The table lists the shear modulus and elastic constant C33 of 13 crystals of space group P4/mmm. All values were calculated with PET-OMAD-S in UPET.

```
crystal    shear modulus (GPa)  C33 (GPa)
Pb4Te2SeS                   22     125.12
Al2NiCu                     48     156.89
YMo4N5                      26     232.11
CaGe2Sn                     23      88.51
CaIn2Sn                     22      67.69
TiIn                        53     143.33
ZrTiTaAl5                   66     185.72
BaSrHf2O6                   99     339.55
TiSF2                       52     294.94
Y2InPdGe4                   24     141.61
Al2NiRh                     72     202.12
TaVC2                      168     635.71
TiMoC2                     152     585.65
```

In most pairs of crystals, the one with the higher shear modulus also has the higher elastic constant C33. Check TiIn and YMo4N5 for yourself. TiIn has the higher shear modulus (53 GPa, against 26 GPa for YMo4N5), yet its elastic constant C33 (143.33 GPa) is lower than that of YMo4N5 (232.11 GPa).

These calculations do not tell whether each crystal can be made. Some of them are only hypothetical.